Listed below are 7 films with (110) faces that contain boron together with their surface energy and mean nearest-neighbour distance, as calculated with MACE-MPA-0 using MACE 0.3.16.

| crystal | crystal structure | film | surface energy (J/m²) | mean nearest-neighbour distance (Å) |
|---|---|---|---|---|
| FeNiB(110) | Fmmm | 5.3 Å | 2.6 | 2.0781 |
| FeCoB(110) | Fmmm | 5.3 Å | 2.7 | 2.0648 |
| Fe2CoNiB2(110) | Fmm2 | 3.6 Å | 2.5 | 2.0027 |
| BaB6(110) | Pm-3m | 15.0 Å | 1.9 | 1.9187 |
| MnCoB4(110) | Pmm2 | 4.7 Å | 1.5 | 1.7521 |
| ScBN2(110) | C2/m | 7.8 Å | 0.2 | 1.5882 |
| BN(110) | zinc blende | 11.5 Å | 2.9 | 1.5382 |

Knowing the surface energy of a crystal in this table gives no clear indication of its mean nearest-neighbour distance. The mean surface energy is 2.6 J/m² among the 3 crystals that contain iron and 1.6 J/m² among the others.